## Calculated electron affinity, ionisation energy and minimum direct gap for films that contain oxygen

Each row is one of 8 films that contain oxygen. The electron affinity, ionisation energy and minimum direct gap come from calculations with PBE. The program was Quantum ESPRESSO 7.5. The calculations used structures already relaxed with a different method, PBEsol.

| crystal | crystal structure | film | electron affinity (eV) | ionisation energy (eV) | minimum direct gap (eV) |
|---|---|---|---|---|---|
| Bi2SO2(100) | I4/mmm | 3.8 Å | 3.25 | 4.953 | 1.7 |
| MgO(001) | rock salt | 4.2 Å | 1.87 | 5.268 | 3.4 |
| MgZnO2(11-20) | – | 8 Å, Zn at the surface | 3.49 | 5.478 | 2.1 |
| ZrHfO4(010) | P2_1/m | 7.2 Å | 2.20 | 5.782 | 3.6 |
| Al2O3(0001) | R-3c | 10.8 Å | 1.69 | 6.531 | 4.8 |
| Sc2O3(0001) | P-3m1 | 16.7 Å | 3.13 | 6.880 | 4.0 |
| HfO2(100) | I4_1/amd | 4.0 Å | 2.78 | 7.083 | 4.5 |
| CO2(0001) | P3_221 | 6.1 Å | 4.12 | 9.191 | 5.3 |

Compare the minimum direct gap with the ionisation energy. In most cases the crystal whose minimum direct gap is larger also has the higher ionisation energy. MgO(001) and MgZnO2(11-20) break the pattern. With 3.4 eV against 2.1 eV, MgO(001) has the larger minimum direct gap. Its ionisation energy of 5.268 eV is lower than the 5.478 eV of MgZnO2(11-20). CO2(0001) has the largest minimum direct gap in the table, at 5.3 eV. Bi2SO2(100) has the smallest minimum direct gap, at 1.7 eV.